Distance to the site's neighbours and change in volume per atom of point defects in crystals that contain gallium

Here are distance to the site's neighbours and change in volume per atom of 8 point defects in crystals that contain gallium. Every number comes from a MACE-MPA-0 calculation in MACE 0.3.16.

```
crystal	crystal structure	defect	mean distance to neighbours (Å)	change in volume (%)
AlGaIn2O6	P-6m2	16.7% P	2.1109	12.62
AlGaInN3	P3m1	Pb-doped, cell of 24 atoms	2.2013	4.72
AlGaO3	Cm	25% Sn	2.1096	4.31
AlGa2P3	P3m1	Zn-doped, cell of 24 atoms	2.3812	0.15
AlGa4Bi5	Cm	Ge-doped, cell of 30 atoms	2.8016	0.15
GaAs	wurtzite	Al-doped, cell of 48 atoms	2.4771	-0.04
Ga3AsP2	P3m1	Fe-doped, cell of 24 atoms	2.3202	-1.01
Nb3Ga2	P4/mbm	25% Si	2.6418	-1.83
```

The change in volume per atom of AlGaIn2O6 with 16.7% P is the largest in the set (12.62 %), and that of Nb3Ga2 with 25% Si is the smallest (−1.83 %). Change in volume per atom and distance to the site's neighbours run against each other here: a larger change in volume per atom mostly comes with a smaller distance to the site's neighbours. Compare Ge-doped AlGa4Bi5 with Fe-doped Ga3AsP2: change in volume per atom 0.15 % against −1.01 %, so Ge-doped AlGa4Bi5 has the larger change in volume per atom. Its distance to the site's neighbours, 2.8016 Å, is still larger than the 2.3202 Å of Fe-doped Ga3AsP2. Splitting the table, the 5 crystals that contain aluminium average 4.39 % in change in volume per atom, against −0.96 % for all others.